Crystals of space group P3m1 compared by volume per atom, Poisson's ratio and elastic constant C11

For 15 crystals of space group P3m1, the volume per atom, Poisson's ratio and elastic constant C11 were calculated with PBEsol using VASP, and the results are collected below.

| crystal | volume per atom (Å³) | Poisson's ratio | C11 (GPa) |
|---|---|---|---|
| NaLi5Bi2 | 22.180 | 0.201 | 59 |
| Mg2ZnCdO4 | 12.900 | 0.373 | 166 |
| MgSnN2 | 14.036 | 0.297 | 216 |
| LaAlInN3 | 12.786 | 0.379 | 220 |
| ScInO3 | 11.710 | 0.377 | 273 |
| AlIn2Sb3 | 32.780 | 0.287 | 81 |
| HfNbMo2N4 | 10.342 | 0.307 | 570 |
| CaGaSiH | 16.491 | 0.195 | 164 |
| Hf2TiCN2 | 10.974 | 0.221 | 504 |
| ZnHg2Se3 | 26.744 | 0.358 | 78 |
| GaB5As3P3 | 13.754 | 0.219 | 238 |
| ScAlAs2 | 25.407 | 0.406 | 86 |
| Ti2TaW3 | 15.986 | 0.341 | 328 |
| HfTiCN | 10.770 | 0.251 | 500 |
| Al4Ga2As5P | 22.414 | 0.267 | 134 |

- The Poisson's ratio ranges from 0.195 for CaGaSiH up to 0.406 for ScAlAs2.
- The Poisson's ratio and the elastic constant C11 vary largely independently of each other across the table.
- On average, the Poisson's ratio comes to 0.227 for the 3 crystals that contain gallium and to 0.317 for the remaining ones.